# Table: density of states near the Fermi level, volume per atom and density for crystals that contain selenium

The table below lists the density of states near the Fermi level, volume per atom and density of 13 crystals that contain selenium, all calculated with PBE+D3(BJ) in GPAW 26.7.0.

```json
[
  {"crystal": "Pt2Se3S", "structure": "P3m1", "DOS within 0.2 eV of the Fermi level (states/eV per atom)": 0.22, "volume per atom (Å³)": 19.05, "density (g/cm³)": 9.58},
  {"crystal": "PdPtTe2Se2", "structure": "Pm", "DOS within 0.2 eV of the Fermi level (states/eV per atom)": 0.43, "volume per atom (Å³)": 21.54, "density (g/cm³)": 9.18},
  {"crystal": "Ta2NbTe4Se2", "structure": "Cm", "DOS within 0.2 eV of the Fermi level (states/eV per atom)": 0.34, "volume per atom (Å³)": 23.51, "density (g/cm³)": 8.81},
  {"crystal": "Ta2PdSe6", "structure": "C2/m", "DOS within 0.2 eV of the Fermi level (states/eV per atom)": 0.16, "volume per atom (Å³)": 21.31, "density (g/cm³)": 8.16},
  {"crystal": "TaMoSe2S2", "structure": "P-6m2", "DOS within 0.2 eV of the Fermi level (states/eV per atom)": 0.45, "volume per atom (Å³)": 19.21, "density (g/cm³)": 7.19},
  {"crystal": "NbTeSe", "structure": "P-3m1", "DOS within 0.2 eV of the Fermi level (states/eV per atom)": 0.99, "volume per atom (Å³)": 23.24, "density (g/cm³)": 7.13},
  {"crystal": "ZrPtSe3S", "structure": "P3m1", "DOS within 0.2 eV of the Fermi level (states/eV per atom)": 0.16, "volume per atom (Å³)": 21.76, "density (g/cm³)": 7.06},
  {"crystal": "ZrPtSe2S2", "structure": "P-3m1", "DOS within 0.2 eV of the Fermi level (states/eV per atom)": 0.12, "volume per atom (Å³)": 20.54, "density (g/cm³)": 6.85},
  {"crystal": "NbSnTe2Se2", "structure": "P2/m", "DOS within 0.2 eV of the Fermi level (states/eV per atom)": 0.42, "volume per atom (Å³)": 26.29, "density (g/cm³)": 6.58},
  {"crystal": "TaNbSeS3", "structure": "P3m1", "DOS within 0.2 eV of the Fermi level (states/eV per atom)": 0.82, "volume per atom (Å³)": 19.40, "density (g/cm³)": 6.40},
  {"crystal": "V2TeSe2S", "structure": "P3m1", "DOS within 0.2 eV of the Fermi level (states/eV per atom)": 0.51, "volume per atom (Å³)": 19.67, "density (g/cm³)": 5.90},
  {"crystal": "ZrTi2Se5S", "structure": "P3m1", "DOS within 0.2 eV of the Fermi level (states/eV per atom)": 0.24, "volume per atom (Å³)": 21.27, "density (g/cm³)": 5.33},
  {"crystal": "ZrSnSe2S2", "structure": "P2/m", "DOS within 0.2 eV of the Fermi level (states/eV per atom)": 0.19, "volume per atom (Å³)": 23.54, "density (g/cm³)": 5.08}
]
```

No crystal in the table has a volume per atom above that of NbSnTe2Se2 (26.29 Å³) or below that of Pt2Se3S (19.05 Å³). Knowing the density of a crystal here does not tell you much about its volume per atom.

Mean atomic mass divided by volume per atom gives the density. If the mass is in u and the volume in Å³, multiply by 1.6605 to convert to g/cm³. Averaged over the 8 crystals that contain sulfur, the volume per atom is 20.55 Å³, compared with 23.18 Å³ for the remaining ones. Although TaMoSe2S2 and NbTeSe are close in density (7.19 g/cm³ and 7.13 g/cm³), they are well apart in volume per atom (19.21 Å³ and 23.24 Å³).